## Band gap and effective hole mass of crystals of space group P-4

We ran r2SCAN calculations in GPAW 26.7.0 on 7 crystals of space group P-4, and the table shows the resulting band gap and effective hole mass.

| crystal | band gap (eV) | hole mass (mₑ) |
|---|---|---|
| Ti3Si5C8 | 1.32 | 1.59 |
| ZrSnSe2S2 | 1.38 | 1.46 |
| Zr3Si5C8 | 0.67 | 0.82 |
| MgGeAsP | 1.59 | 0.25 |
| Zn4Si3GeN8 | 3.42 | 1.32 |
| MgCdSi2As2P2 | 1.66 | 0.30 |
| Hf3Si5C8 | 0.81 | 0.89 |

The band gap ranges from 0.67 eV for Zr3Si5C8 up to 3.42 eV for Zn4Si3GeN8. In this table the band gap and the effective hole mass show no clear relation to each other. The series Ti3Si5C8 1.32 eV, Zr3Si5C8 0.67 eV, Hf3Si5C8 0.81 eV replaces one element by the next heavier one in its group, but the band gap neither rises nor falls all the way.